### Computed distance to the site's neighbours and change in volume per atom of point defects in crystals that contain selenium

This page collects the distance to the site's neighbours and change in volume per atom of 8 point defects in crystals that contain selenium, as calculated with r2SCAN+rVV10 in the unnamed code.

| crystal | crystal structure | defect | mean distance to neighbours (Å) | change in volume (%) |
|---|---|---|---|---|
| MgSe | zinc blende | Ni-doped, cell of 54 atoms | 2.423 | −0.822 |
| AlGaCu2Se4 | I-4 | Sb-doped, cell of 32 atoms | 2.536 | 1.538 |
| ZrTiSe2S2 | P3m1 | 12.5% As | 2.586 | −1.553 |
| Ga2Se3 | I4_1md | Sb-doped, cell of 40 atoms | 2.619 | 1.322 |
| PtSeS | C2/m | 25% Sb | 2.648 | 6.519 |
| Hf2Te3Se | P3m1 | Sb-doped, cell of 24 atoms | 2.816 | 0.979 |
| WSeS | P-6m2 | Bi-doped, cell of 48 atoms | 2.861 | 1.180 |
| SnPb3Te3Se | P4/mmm | Sb-doped, cell of 32 atoms | 3.099 | −0.457 |

Set against each other, the distance to the site's neighbours and the change in volume per atom of these crystals show no clear connection. In this set, ZrTiSe2S2 with 12.5% As has the smallest change in volume per atom, at −1.553 %, and PtSeS with 25% Sb the largest change in volume per atom, at 6.519 %.